Calculated Poisson's ratio, longitudinal speed of sound and Debye temperature for crystals of three elements

We look at 13 crystals of three elements. Their Poisson's ratio, longitudinal speed of sound and Debye temperature were calculated with PBEsol. The code was the unnamed code.

```
crystal,structure,Poisson's ratio,longitudinal speed of sound (km/s),elastic Debye temperature (K)
SiGeO4,F-43m,0.3607,8.78,515
TaNb5N6,P-6m2,0.2401,8.11,716
Ga2BP3,Cmc2_1,0.2215,7.12,548
NbAl6W,Cmmm,0.2240,6.76,536
WTeO6,R32,0.0470,5.48,530
Ti2CuRh,P4/mmm,0.3933,5.47,319
Sc3GaP4,Cm,0.4455,5.28,195
Lu4S5O,C2,0.3401,4.28,255
Sn5PbS6,C2/m,0.2700,4.23,273
Cd6SeS5,Cm,0.3682,4.06,212
CdPbSe2,P4/mmm,0.3027,3.50,211
Cd4TeSe3,P3m1,0.3685,3.42,170
GePb2C,P3m1,0.3562,3.08,168
```

Sc3GaP4 has the highest Poisson's ratio, at 0.4455. WTeO6 has the lowest, at 0.0470. Debye temperature and Poisson's ratio tend to move in opposite directions. Where the Debye temperature is higher, the Poisson's ratio is usually lower. Compare Ti2CuRh with CdPbSe2. Ti2CuRh has the higher Debye temperature: 319 K against 211 K. Its Poisson's ratio is higher, though: 0.3933 against 0.3027.